The table lists the substitution energy and change in volume per atom of 8 point defects in crystals that contain scandium, all calculated with PET-OMat-S+D3(BJ) in UPET.

```
crystal    crystal structure                      defect  substitution energy (eV)  change in volume (%)
Sc2InN3                 Immm  Pb-doped, cell of 30 atoms                     6.909                   2.5
YScInN3                 P3m1  Hg-doped, cell of 24 atoms                     3.011                   1.1
LaY2Sc3O9                 Cm  Hf-doped, cell of 30 atoms                     0.819                  -1.7
ScAlGa2N4              P-42m  Si-doped, cell of 32 atoms                    -1.508                  -1.7
ScAlSe3                 P3m1  Sn-doped, cell of 35 atoms                     1.698                   1.9
ScInSi2O7                 C2  Zn-doped, cell of 44 atoms                     1.801                  -0.6
Sc2S3                   Fddd  Br-doped, cell of 40 atoms                     0.000                   0.3
Y2Sc3GaN6               P3m1  Sr-doped, cell of 48 atoms                     3.642                   0.9
```

Among these crystals, Si-doped ScAlGa2N4 has the lowest substitution energy, -1.508 eV, and Pb-doped Sc2InN3 the highest, 6.909 eV. The substitution energy and the change in volume per atom largely go together: a higher substitution energy usually comes with a larger change in volume per atom. One exception is Sr-doped Y2Sc3GaN6, which has a higher substitution energy than Sn-doped ScAlSe3 (3.642 eV against 1.698 eV) but a smaller change in volume per atom (0.9 % against 1.9 %). The 3 crystals that contain indium have a mean substitution energy of 3.907 eV, against 0.930 eV for the others. The defect energies are for neutral defects, with atoms exchanged with the pure elements.